Below are 8 titanium vacancies with their outward shift of the neighbours, defect formation energy and maximum shift of a host atom. Each value was calculated in UPET with PET-MAD-S 1.6.

| crystal | crystal structure | defect | mean outward shift of neighbours (Å) | defect formation energy (eV) | max. shift of a host atom (Å) |
|---|---|---|---|---|---|
| TiPd2MoSi4 | P4/mmm | Ti vacancy, cell of 31 atoms | -0.060 | 1.86 | 0.108 |
| HfTi3Ge4 | Pmmm | Ti vacancy (next to 8 Ge and 4 Ti), cell of 31 atoms | -0.059 | 1.79 | 0.121 |
| ZrTiSi2 | P2_1/m | Ti vacancy, cell of 31 atoms | -0.051 | 3.16 | 0.110 |
| HfTi | Cm | Ti vacancy (site 1 of 3), cell of 35 atoms | -0.037 | 1.90 | 0.347 |
| TiWSi4 | F222 | Ti vacancy, cell of 35 atoms | -0.037 | 3.28 | 0.104 |
| Ti2NbAlC2 | P3m1 | Ti vacancy (site 1 of 4), cell of 47 atoms | 0.037 | 4.83 | 0.074 |
| TiWN2 | Cm | Ti vacancy (site 1 of 2), cell of 23 atoms | 0.089 | 3.67 | 0.165 |
| ZrTi7N4 | Amm2 | Ti vacancy (site 3 of 4), cell of 23 atoms | 0.105 | 3.51 | 0.113 |

The Ti vacancy in ZrTi7N4 has the largest outward shift of the neighbours in the table, 0.105 Å. The Ti vacancy in TiPd2MoSi4 has the smallest outward shift of the neighbours, -0.060 Å. As a rule of thumb, a higher defect formation energy comes with a larger outward shift of the neighbours in this table. Some crystals do not follow it. The Ti vacancy in Ti2NbAlC2 is an exception. Its defect formation energy is higher than that of the Ti vacancy in ZrTi7N4 (4.83 eV against 3.51 eV). Yet its outward shift of the neighbours is smaller: 0.037 Å against 0.105 Å. Only neutral defects are included. The energies assume exchange of atoms with the pure elements.